For 11 crystals of three elements, we calculated the formation energy, maximum zone-centre phonon frequency without LO shift and minimum optical phonon frequency with r2SCAN+rVV10, using the unnamed plane-wave code. The results are given below.

| crystal | formation energy (eV/atom) | max. phonon at Γ, no LO shift (cm⁻¹) | min. optical phonon at Γ (cm⁻¹) |
|---|---|---|---|
| InCuO2 (P6_3/mmc) | −1.360 | 734 | 35.99 |
| GaInSb2 (P3m1) | −0.166 | 211 | 32.76 |
| NiCu2Pb (Heusler) | 0.303 | 178 | 113.77 |
| CaPd5Se (P4/mmm) | −0.447 | 236 | 86.52 |
| W3Te5Se (Cm) | −0.158 | 261 | 34.46 |
| CrMoS4 (P-6m2) | −0.896 | 503 | 32.90 |
| Li2ReCl6 (R-3) | −1.445 | 353 | 91.82 |
| Ga3InSe4 (P3m1) | −0.652 | 303 | 19.07 |
| AlNiCu2 (Heusler) | −0.213 | 321 | 182.40 |
| ZnSeO4 (I4_1/a) | −1.016 | 841 | 65.04 |
| Be3CoO4 (I-42m) | −2.445 | 783 | 258.11 |

Of the crystals in the table, NiCu2Pb has the highest formation energy (0.303 eV/atom) and Be3CoO4 the lowest formation energy (−2.445 eV/atom). A higher maximum zone-centre phonon frequency without LO shift is, in most cases, accompanied by a lower formation energy. ZnSeO4 departs from this trend. Its maximum zone-centre phonon frequency without LO shift is higher than that of Li2ReCl6 (841 cm⁻¹ against 353 cm⁻¹), yet its formation energy is higher (−1.016 eV/atom against −1.445 eV/atom).